Table of volume per atom, band gap and density: crystals of space group P6_3/mmc

Values: volume per atom, band gap and density of 9 crystals of space group P6_3/mmc, obtained from WC calculations run in Quantum ESPRESSO 7.5. The column of mean atomic mass is taken from the formula alone.

```
crystal	mean atomic mass (u)	volume per atom (Å³)	band gap (eV)	density (g/cm³)
PbTe	167.40	41.484	1.00	6.701
Sn	118.71	34.750	0.00	5.673
Ge	72.63	22.834	0.00	5.282
Ti2AlB	33.38	14.796	0.00	3.746
ScCr2	49.65	14.363	0.00	5.740
TaC	96.48	12.958	0.00	12.364
Ti2AlN	34.18	12.938	0.00	4.387
CuScO2	35.12	12.583	2.31	4.636
AlCuO2	30.63	9.986	1.91	5.094
```

TaC has the highest density in the table, 12.364 g/cm³, and Ti2AlB the lowest, 3.746 g/cm³. Broadly, density and mean atomic mass rise together, so a higher density usually means a higher mean atomic mass. AlCuO2 goes against this: its density is higher than that of Ti2AlN (5.094 g/cm³ against 4.387 g/cm³), yet its mean atomic mass is lower (30.63 u against 34.18 u). Heavier atoms, yet lower density: the atoms of Ti2AlN take up more room than those of AlCuO2 (12.938 Å³ against 9.986 Å³).